Each of the 16 crystals that contain aluminium below is given with its density, band gap, formation energy and mean nearest-neighbour distance. These were calculated with LDA in CP2K 2026.2.

\begin{tabular}{lrrrr}
\hline
crystal & density (g/cm³) & band gap (eV) & formation energy (eV/atom) & mean nearest-neighbour distance (Å) \\
\hline
ZnAlGaO4 (Imma) & 5.533 & 3.283 & -2.502 & 1.9195 \\
Y2ScAlN4 (P4mm) & 5.257 & 0.000 & -1.894 & 2.1026 \\
ScAl5N6 (P31m) & 3.420 & 3.840 & -1.802 & 1.8834 \\
Mg3Al2Si3N8 (Pm) & 3.228 & 2.822 & -1.409 & 1.7995 \\
Al5InPN5 (P3m1) & 3.973 & 0.000 & -1.319 & 1.9362 \\
Al3GaIn2N6 (Cm) & 5.412 & 1.792 & -1.047 & 1.9218 \\
ScAlIn2N4 (Cm) & 5.474 & 1.305 & -0.981 & 1.9894 \\
GaAlN2 (Pmma) & 3.512 & 1.671 & -0.765 & 1.7926 \\
Al3AsP2 (Cc) & 2.907 & 1.428 & -0.589 & 2.3637 \\
Al4Te2SeS (P31m) & 3.778 & 0.736 & -0.558 & 2.4845 \\
Al3Ga2As2P3 (R3m) & 3.694 & 1.190 & -0.495 & 2.3670 \\
Al2GaInP4 (P1) & 3.572 & 1.165 & -0.460 & 2.3621 \\
AlNi (R-3m) & 6.104 & 0.000 & -0.445 & 2.4465 \\
Al2Ga5InAs8 (Cm) & 5.071 & 0.594 & -0.349 & 2.4405 \\
AlGa2InBi3As (Cm) & 6.855 & 0.000 & -0.039 & 2.6048 \\
AlBAs2 (C2/m) & 4.435 & 0.000 & 0.001 & 2.0697 \\
\hline
\end{tabular}

At 0.001 eV/atom, the formation energy of AlBAs2 is the highest here. The formation energy of ZnAlGaO4, -2.502 eV/atom, is the lowest. In general, the larger the mean nearest-neighbour distance, the higher the formation energy. Not every pair fits. For Y2ScAlN4 the mean nearest-neighbour distance is 2.1026 Å, for GaAlN2 it is 1.7926 Å, so Y2ScAlN4 has the larger mean nearest-neighbour distance. Its formation energy, -1.894 eV/atom, is still lower than that of GaAlN2, -0.765 eV/atom. Al4Te2SeS and AlBAs2 likewise do not follow the tendency. With 2.4845 Å, the mean nearest-neighbour distance of Al4Te2SeS is larger than the 2.0697 Å of AlBAs2. Its formation energy of -0.558 eV/atom is nonetheless lower than 0.001 eV/atom. Compare ZnAlGaO4 and Al3GaIn2N6. Their mean nearest-neighbour distance is almost equal (1.9195 Å and 1.9218 Å), but their formation energy is not (-2.502 eV/atom and -1.047 eV/atom).

Measured band gaps are usually larger than those calculated with LDA.